Maximum gap near the Fermi level and distance to the site's neighbours of point defects in crystals that contain tantalum

The following table covers 12 point defects in crystals that contain tantalum and gives their maximum gap near the Fermi level and distance to the site's neighbours as calculated with r2SCAN in VASP 6.6.1.

| crystal | crystal structure | defect | max. gap near the Fermi level (eV) | mean distance to neighbours (Å) |
|---|---|---|---|---|
| Ta3NbO10 | Cm | 5% N | 1.623 | 1.95 |
| TaNO | P2_1/c | 25% S | 1.790 | 2.43 |
| Cs3TaO8 | I-42m | Cl-doped, cell of 24 atoms | 1.948 | 2.45 |
| ScTaPb2O6 | Pmm2 | 16.7% Cl | 2.014 | 2.86 |
| K3TaO8 | I-42m | Sr-doped, cell of 24 atoms | 2.027 | 2.53 |
| Y2TaNbO8 | P2 | 6.25% N | 2.199 | 1.92 |
| TaNbO5 | P2/m | Zr-doped, cell of 28 atoms | 2.467 | 2.08 |
| Ta2O5 | Cmmm | 20% H | 2.595 | 1.86 |
| TaAlO4 | I4_1md | Nb-doped, cell of 36 atoms | 2.940 | 1.99 |
| Na2Ta4O11 | R-3c | Ag-doped, cell of 34 atoms | 3.336 | 2.64 |
| LiTaO3 | R3c | Be-doped, cell of 40 atoms | 4.032 | 2.23 |
| YTaO4 | C2/c | Mg-doped, cell of 24 atoms | 4.435 | 2.36 |

Mg-doped YTaO4 tops the table in maximum gap near the Fermi level with 4.435 eV. Ta3NbO10 with 5% N sits at the bottom with 1.623 eV. The table shows no clear relation between the maximum gap near the Fermi level and the distance to the site's neighbours.